Here we collect 7 point defects in crystals that contain tantalum and their change in volume per atom and distance to the site's neighbours. Every value was calculated with PET-MAD-S 1.6, using UPET 0.3.1.

```
crystal   crystal structure                                              defect  change in volume (%)  mean distance to neighbours (Å)
TaB2                 P6/mmm  6.25% P, +0.75% biaxial strain in the (0001) plane                   2.8                             1.92
HfTaC2                 R-3m                                             14.3% W                  -0.7                             2.23
TaN                 WC type                                             5.56% O                   0.1                             2.25
Ta5Nb2C7               C2/m                                             14.3% N                  -0.2                             2.29
Zr3TaC4               Pm-3m                          Hf-doped, cell of 32 atoms                  -0.3                             2.31
TaNbP2                 Imm2                          Si-doped, cell of 36 atoms                   0.4                             2.57
Ta3Sn                 Pm-3n                                            4.17% Hf                   0.7                             3.10
```

The change in volume per atom and the distance to the site's neighbours show no obvious trend against each other in this set.